This table reports calculated outward shift of the neighbours and maximum shift of a host atom for 7 point defects in crystals that contain indium. All values come from PBE calculations performed in VASP 6.6.1.

```
crystal,crystal structure,defect,mean outward shift of neighbours (Å),max. shift of a host atom (Å)
Al2Ga3InN6,P3m1,"Al vacancy (site 1 of 2), cell of 35 atoms",0.3,0.356
GaInSbP,P3m1,"Sb-on-P antisite, −2.4% biaxial strain in the (0001) plane, cell of 36 atoms",0.2,0.241
AlGaIn2As4,Pmm2,"In-on-Al antisite, cell of 32 atoms",0.2,0.151
GaIn2SbAs2,P3m1,"As-on-Sb antisite, cell of 24 atoms",-0.1,0.139
GaInAsP,R3m,"As-on-In antisite, cell of 28 atoms",0.0,0.082
ScAl2InN4,R3m,"N vacancy (next to 3 Al and 3 Sc), cell of 31 atoms",0.1,0.074
GaIn3As4,P-43m,"As-on-In antisite, cell of 32 atoms",0.0,0.034
```

For most pairs of crystals in the table, the one with the larger maximum shift of a host atom also has the larger outward shift of the neighbours. One departure from the trend concerns the As-on-Sb antisite in GaIn2SbAs2 and the N vacancy in ScAl2InN4. With 0.139 Å against 0.074 Å, the As-on-Sb antisite in GaIn2SbAs2 has the larger maximum shift of a host atom, but its outward shift of the neighbours (-0.1 Å) is smaller than that of the N vacancy in ScAl2InN4 (0.1 Å).

Of the crystals in the table, 4 contain arsenic. Their maximum shift of a host atom averages 0.102 Å, against 0.224 Å for the others. The Al vacancy in Al2Ga3InN6 shows the largest maximum shift of a host atom in the set, 0.356 Å, while the smallest maximum shift of a host atom, 0.034 Å, is found for the As-on-In antisite in GaIn3As4.